This table brings together 7 crystals that contain aluminium and their formation energy, band gap, density and volume per atom. The numbers come from r2SCAN calculations run in VASP.

```
crystal	structure	formation energy (eV/atom)	band gap (eV)	density (g/cm³)	volume per atom (Å³)
RbAlF4	Pmmn	-3.68	8.2	3.8	13.582
Al3GaSb4	Amm2	-0.25	0.8	4.5	29.399
AlAu2BSe4	I-4	-0.27	0.7	7.2	21.489
TiNbAl12W2	Pmmm	-0.33	0.0	5.7	15.185
AlAu	R-3m	-0.29	0.0	11.1	16.775
AlCd7	P4/mmm	0.08	0.0	7.9	21.293
Zr3HfAl12	Amm2	-0.51	0.0	4.7	17.100
```

Looking down the density column, the largest value belongs to AlAu (11.1 g/cm³) and the smallest to RbAlF4 (3.8 g/cm³). If you sort the crystals by density, the band gap generally falls as you go, if not at every single step. Not every crystal fits, though. AlAu2BSe4 has a higher density than Zr3HfAl12 (7.2 g/cm³ against 4.7 g/cm³), yet a larger band gap (0.7 eV against 0.0 eV).